Calculated shear modulus, minimum optical phonon frequency and band gap for crystals of four elements

This table lists the shear modulus, minimum optical phonon frequency and band gap of 17 crystals of four elements. We calculate all values with PBE in the unnamed plane-wave code.

\begin{tabular}{lrrr}
\hline
crystal & shear modulus (GPa) & min. optical phonon at Γ (cm⁻¹) & band gap (eV) \\
\hline
HfTiPb2O6 (P4mm) & 41 & 44 & 2.510 \\
Al2GaAsP2 (Imm2) & 45 & 100 & 1.491 \\
HfZn2SnO6 (R3) & 75 & 41 & 2.505 \\
LaYTa2O8 (C2) & 58 & 97 & 4.106 \\
Si3Ge2SnC2 (P3m1) & 56 & 62 & 0.000 \\
ScGaSi2O7 (C2) & 69 & 145 & 4.028 \\
Li4GeCS6 (Cm) & 10 & 54 & 1.260 \\
PdPtSiGe (Pmc2\_1) & 57 & 62 & 0.000 \\
TiZnTeC (R3m) & 18 & 69 & 0.000 \\
Sr4VAlO8 (C2/m) & 72 & -330 & 1.134 \\
CaMgNb2P4 (P4/mmm) & 61 & 54 & 0.000 \\
TiZnSeC (R3m) & 24 & 81 & 0.390 \\
ScNbInC (P6\_3mc) & 86 & 60 & 0.000 \\
LuYTa2O8 (C2) & 68 & 99 & 4.131 \\
Ti3Co2NiSi3 (Amm2) & 102 & 112 & 0.000 \\
TaAlPb2O6 (Fm-3m) & 89 & 25 & 2.744 \\
SrZrAg2Se4 (Cmm2) & 12 & 42 & 0.994 \\
\hline
\end{tabular}

The shear modulus ranges from 10 GPa for Li4GeCS6 to 102 GPa for Ti3Co2NiSi3. In these data, the shear modulus does not follow the band gap in any clear way. Read each negative frequency in the table as an imaginary one. It indicates that the structure is not stable in this form.